Table of density of states near the Fermi level, maximum zone-centre phonon frequency without LO shift, formation energy and band gap for crystals of space group Pmn2_1

The following data cover 8 crystals of space group Pmn2_1. For each, the table gives the density of states near the Fermi level, maximum zone-centre phonon frequency without LO shift, formation energy and band gap, calculated with PBE in the unnamed plane-wave code. Calculated band gaps at the PBE level are usually below the measured ones.

| crystal | DOS within 0.2 eV of the Fermi level (states/eV per atom) | max. phonon at Γ, no LO shift (cm⁻¹) | formation energy (eV/atom) | band gap (eV) |
|---|---|---|---|---|
| PtIrSi2 | 0.13 | 435.44 | −0.7256 | 0.0 |
| GaCoCuAs | 0.40 | 265.22 | −0.1158 | 0.0 |
| NiPdSi2 | 0.31 | 416.91 | −0.4750 | 0.0 |
| ScNbB2 | 0.59 | 684.56 | −0.6210 | 0.0 |
| ZrTiSi2 | 0.31 | 417.09 | −0.8424 | 0.0 |
| NiPdGe2 | 0.33 | 257.27 | −0.3395 | 0.0 |
| ZrHfN | 0.45 | 537.21 | −1.2218 | 0.0 |
| TiNiGe2 | 0.49 | 301.68 | −0.3245 | 0.0 |

Broadly, the formation energy moves against the maximum zone-centre phonon frequency without LO shift: a higher maximum zone-centre phonon frequency without LO shift mostly goes with a lower formation energy. ScNbB2 and ZrTiSi2 show an exception. The maximum zone-centre phonon frequency without LO shift is higher for ScNbB2 (684.56 cm⁻¹, against 417.09 cm⁻¹ for ZrTiSi2), yet the formation energy of ScNbB2 is higher: −0.6210 eV/atom against −0.8424 eV/atom.